The table below lists the gap between filled and empty levels and defect formation energy of 13 point defects in crystals that contain strontium, all calculated with PBE in VASP.

| crystal | crystal structure | defect | gap between filled and empty levels (eV) | defect formation energy (eV) |
|---|---|---|---|---|
| BaSrHfTiO6 | F-43m | Ba vacancy, cell of 39 atoms | 0.000 | 8.145 |
| Sr3LiSbO6 | R-3c | Sr vacancy, cell of 43 atoms | 0.000 | 8.136 |
| Sr2TiO4 | Fmmm | Sr vacancy, −2% biaxial strain in the (110) plane, cell of 34 atoms | 0.000 | 7.834 |
| SrMn2O4 | I4_1/a | Sr vacancy, cell of 27 atoms | 0.511 | 7.064 |
| SrBe3O4 | P-62c | O vacancy (5-fold site), cell of 47 atoms | 1.720 | 6.740 |
| Sr4Se3S | Pm-3m | S vacancy, cell of 31 atoms | 0.094 | 4.643 |
| SrS | rock salt | H interstitial, cell of 33 atoms | 0.659 | 1.938 |
| SrSb2O6 | P-31m | O interstitial, cell of 28 atoms | 1.681 | 1.532 |
| SrLi2Nb2O7 | Cmcm | H interstitial, cell of 25 atoms | 0.000 | 0.745 |
| Sr2LiCoN2 | P4_2/mnm | Li-on-Co antisite, cell of 24 atoms | 0.399 | 0.359 |
| Sr2NiTeO6 | I4/m | H interstitial, cell of 31 atoms | 0.000 | 0.214 |
| Sr2ScVO6 | I4/m | Sc-on-Sr antisite, cell of 30 atoms | 0.000 | -0.461 |
| Ba3Na2SrLi2H12 | P-4m2 | Li-on-Na antisite, cell of 40 atoms | 1.836 | -0.907 |

I could not find a clear connection between the defect formation energy and the gap between filled and empty levels in these results.

The defects are neutral, and their energies are given for atoms exchanged with the pure elements.